Below you'll find maximum shift of a host atom and gap between filled and empty levels for 12 sulfur vacancies. These are calculated values (PBEsol, run in VASP 6.6.1).

```
crystal,crystal structure,defect,max. shift of a host atom (Å),gap between filled and empty levels (eV)
Mg4TeSeS2,Cmmm,"S vacancy, cell of 31 atoms",0.16,0.000
Hf2SN2,Immm,"S vacancy, cell of 24 atoms",0.10,0.592
ZnCd2SeS2,P3m1,"S vacancy (site 3 of 4), cell of 35 atoms",0.83,0.635
Mg3CdTeS3,P3m1,"S vacancy (next to 3 Cd and 1 Mg), cell of 31 atoms",0.86,0.776
ZnHgS2,R3m,"S vacancy (next to 1 Hg and 3 Zn), cell of 27 atoms",1.68,0.846
Zn6CdHgS8,P3m1,"S vacancy (site 4 of 8), cell of 47 atoms",0.70,0.876
MgCdHgS3,P3m1,"S vacancy (next to 3 Cd and 1 Hg), cell of 23 atoms",1.35,1.241
MgCd2S3,P3m1,"S vacancy (next to 4 Cd), cell of 23 atoms",0.68,1.349
Zn3SeS2,P3m1,"S vacancy (site 1 of 4), cell of 35 atoms",0.52,1.462
MgZn4SeS4,R3m,"S vacancy (site 4 of 4), cell of 29 atoms",0.57,1.463
Zn2SeS,Cm,"S vacancy (site 1 of 3), cell of 35 atoms",0.65,1.866
Mg2Zn2SeS3,P3m1,"S vacancy (next to 1 Mg and 3 Zn), cell of 31 atoms",0.94,1.937
```

As far as this table goes, the maximum shift of a host atom doesn't follow the gap between filled and empty levels in any consistent way. The largest maximum shift of a host atom here belongs to the S vacancy in ZnHgS2, at 1.68 Å. The smallest maximum shift of a host atom belongs to the S vacancy in Hf2SN2, at 0.10 Å.